**Crystals of space group Pmm2 compared by density, density of states near the Fermi level, formation energy and volume per atom**

We use VASP to calculate, with r2SCAN+rVV10, the density, density of states near the Fermi level, formation energy and volume per atom of 10 crystals of space group Pmm2. The table collects the results.

| crystal | density (g/cm³) | DOS within 0.2 eV of the Fermi level (states/eV per atom) | formation energy (eV/atom) | volume per atom (Å³) |
|---|---|---|---|---|
| Hf2TaNbN4 | 12.888 | 0.28 | -1.6760 | 11.062 |
| HfMoN2 | 11.630 | 0.06 | -1.3005 | 10.797 |
| CrMoN2 | 8.063 | 0.62 | -0.5057 | 9.060 |
| Nb3AlRhMo3 | 8.927 | 1.16 | -0.1696 | 16.193 |
| FeCoPCl | 4.702 | 0.62 | 0.0176 | 15.997 |
| PtRu3 | 14.927 | 1.02 | 0.0492 | 13.858 |
| FeCoPBr | 5.445 | 0.64 | 0.0767 | 17.205 |
| FeCoPI | 6.096 | 0.52 | 0.0952 | 18.567 |
| InBPN | 3.998 | 0.22 | 0.5411 | 17.713 |
| SiSnC2 | 4.681 | 0.30 | 0.7518 | 15.148 |

The density ranges from 3.998 g/cm³ for InBPN to 14.927 g/cm³ for PtRu3. Crystals with a higher formation energy mostly have a lower density. Compare PtRu3 and CrMoN2. The formation energy of PtRu3 is higher, 0.0492 eV/atom against -0.5057 eV/atom, but its density is higher: 14.927 g/cm³ against 8.063 g/cm³. Down the group, the density goes up steadily: FeCoPCl 4.702 g/cm³, FeCoPBr 5.445 g/cm³, FeCoPI 6.096 g/cm³.